We calculate the formation energy and mean nearest-neighbour distance of 7 crystals that contain tantalum with LDA, using VASP, and collect the results in the table below.

| crystal | structure | formation energy (eV/atom) | mean nearest-neighbour distance (Å) |
|---|---|---|---|
| Ta2NbAl9 | C2/m | −0.3716 | 2.6866 |
| TaSiAs | P4/nmm | −0.5907 | 2.5840 |
| Ba2LaTaO6 | P4/mmm | −3.1939 | 2.2535 |
| TaAl5Si2C4 | P-3m1 | −0.0231 | 2.1604 |
| TaCu2BrN2 | P-6m2 | −0.3796 | 2.1088 |
| TaRu2N3 | P-6m2 | −0.1245 | 2.1067 |
| TaVN | P3m1 | −1.1120 | 2.0382 |

No consistent trend links the formation energy to the mean nearest-neighbour distance among the crystals listed. Of all crystals listed, Ta2NbAl9 shows the largest mean nearest-neighbour distance, at 2.6866 Å, while TaVN shows the smallest, at 2.0382 Å.